**Crystals that contain oxygen: volume per atom and elastic constant C11**

Here are 14 crystals that contain oxygen with their volume per atom and elastic constant C11. These values come from MACE-MPA-0 calculations run in MACE.

| crystal | structure | volume per atom (Å³) | C11 (GPa) |
|---|---|---|---|
| Li16Ta2P8O | R-3 | 15.9 | 87.65 |
| KCa4AsO3 | P-6m2 | 24.2 | 88.87 |
| Ba3Sc2O6 | I4/mmm | 17.3 | 137.99 |
| ZnPbBi2O6 | R3 | 14.7 | 153.85 |
| MgZnCd2O4 | P-4m2 | 14.5 | 156.96 |
| YAuO2 | R-3m | 17.1 | 175.52 |
| KGaO2 | R-3m | 12.5 | 182.32 |
| BaSrHfSnO6 | P4_2/mmc | 14.4 | 265.96 |
| ZrTiPb2O6 | P4/mmm | 13.7 | 272.28 |
| HgGeO3 | R-3c | 11.4 | 302.20 |
| ZrNbO4 | P-4m2 | 11.3 | 314.76 |
| LaTi2AuO6 | P4/mmm | 12.0 | 320.17 |
| TiAlGa2O6 | R3 | 9.9 | 326.97 |
| NaLuZr2O6 | Fm-3m | 14.1 | 334.53 |

On the whole, elastic constant C11 and volume per atom move in opposite directions here. Where the elastic constant C11 is higher, the volume per atom is usually smaller. For NaLuZr2O6 and HgGeO3, the elastic constant C11 is 334.53 GPa and 302.20 GPa, and the volume per atom is 14.1 Å³ and 11.4 Å³. Here the crystal with the higher elastic constant C11 has the larger volume per atom, against the tendency.

Keep in mind that calculations like these do not tell you whether all of these crystals can be made. Some of them exist only on paper.